## Density and lattice parameter a for a set of crystals with the cubic Laves structure

For 9 crystals with the cubic Laves structure, the density and lattice parameter a were calculated with PET-OMat-S using UPET. The results are given in the table.

| crystal | density (g/cm³) | a (Å) |
|---|---|---|
| TaBe2 | 9.5 | 6.519 |
| NbCu2 | 8.8 | 6.935 |
| ZrFe2 | 7.8 | 7.030 |
| YFe2 | 7.0 | 7.243 |
| YRh2 | 9.1 | 7.543 |
| LaRu2 | 9.9 | 7.704 |
| Au2P | 12.2 | 7.725 |
| LaIr2 | 15.0 | 7.739 |
| Au2Bi | 15.2 | 8.079 |

Of the crystals in the table, Au2Bi has the highest density (15.2 g/cm³) and YFe2 the lowest density (7.0 g/cm³). A larger lattice parameter a is mostly accompanied by a higher density in this table. Compared with TaBe2, YFe2 has a larger lattice parameter a (7.243 Å against 6.519 Å) and nevertheless a lower density (7.0 g/cm³ against 9.5 g/cm³). Although the lattice parameter a of LaRu2 (7.704 Å) is close to that of LaIr2 (7.739 Å), their density differs markedly: 9.9 g/cm³ against 15.0 g/cm³.